Listed here are 12 oxygen interstitials in crystals that contain gallium together with their defect formation energy and maximum shift of a host atom. The values come from PBEsol calculations run in VASP.

| crystal | crystal structure | defect | defect formation energy (eV) | max. shift of a host atom (Å) |
|---|---|---|---|---|
| Zr2Ga | I4/mcm | O interstitial, cell of 25 atoms | -5.08 | 0.11 |
| SrGa2 | P6/mmm | O interstitial, cell of 25 atoms | -3.31 | 0.22 |
| GaP | zinc blende | O interstitial, cell of 33 atoms | -1.25 | 0.47 |
| Ga2InAs3 | Pm | O interstitial, cell of 25 atoms | -1.07 | 0.46 |
| Ga2InAs2N | P3m1 | O interstitial, cell of 25 atoms | -0.75 | 0.51 |
| GaInCu2O4 | P-3m1 | O interstitial, cell of 33 atoms | -0.28 | 0.27 |
| ScGaO3 | P6_3/mmc | O interstitial, cell of 31 atoms | 0.28 | 0.58 |
| Ga3AlN4 | Pm | O interstitial, cell of 33 atoms | 1.05 | 0.61 |
| Al2GaN3 | Cm | O interstitial, cell of 37 atoms | 1.17 | 0.55 |
| GaAgO2 | R-3m | O interstitial, cell of 29 atoms | 1.99 | 0.30 |
| MgGa2O4 | spinel | O interstitial, cell of 29 atoms | 2.00 | 0.68 |
| Ga2O3 | R-3c | O interstitial, cell of 41 atoms | 6.07 | 0.73 |

Of all entries, the O interstitial in Zr2Ga shows the lowest defect formation energy, -5.08 eV, while the O interstitial in Ga2O3 shows the highest, 6.07 eV. On the whole, the defect formation energy and the maximum shift of a host atom rise together: a higher defect formation energy mostly goes with a larger maximum shift of a host atom. The trend does not hold for the O interstitial in GaInCu2O4 and the O interstitial in GaP. Although the O interstitial in GaInCu2O4 has a higher defect formation energy (-0.28 eV versus -1.25 eV), its maximum shift of a host atom is smaller, at 0.27 Å compared with 0.47 Å. Taking only the 5 crystals that contain oxygen, the defect formation energy averages 2.01 eV. The remaining crystals average -1.32 eV. Defect energies are given for neutral defects, with atoms exchanged with the pure elements.